### Work function and density of states near the Fermi level for a set of films with (110) faces

For 7 films with (110) faces, we calculated the work function and density of states near the Fermi level with BLYP in VASP, and the results are collected in the table below. Each structure had been relaxed with PBE before the present calculations.

```
crystal         crystal structure                     film  work function (eV)  DOS within 0.2 eV of the Fermi level (states/eV per atom)
Li2Ag3Pb5(110)                  –  13 Å, Li at the surface                 3.3                                                      0.348
AgPb(110)                       –  13 Å, Ag at the surface                 3.7                                                      0.424
Ag3Au2Pb5(110)                  –  13 Å, Au at the surface                 3.8                                                      0.460
Ag3Hg2Pb5(110)                  –  13 Å, Hg at the surface                 3.8                                                      0.506
Sn(110)                       fcc                    8.5 Å                 3.7                                                      0.659
MnPtSb(110)          half-Heusler                    4.4 Å                 4.1                                                      0.695
Ti2SiGe(110)                 P2/m                    9.1 Å                 4.2                                                      0.775
```

With few exceptions, the work function is larger where the density of states near the Fermi level is higher. One departure from this trend involves Sn(110) and Ag3Au2Pb5(110): although the density of states near the Fermi level of Sn(110) is higher (0.659 states/eV per atom versus 0.460 states/eV per atom), its work function, 3.7 eV, is smaller than that of Ag3Au2Pb5(110), 3.8 eV.

A mean work function of 3.6 eV is found for the 4 crystals that contain lead, and one of 4.0 eV for all others. Of all entries, Ti2SiGe(110) has the largest work function (4.2 eV) and Li2Ag3Pb5(110) the smallest (3.3 eV).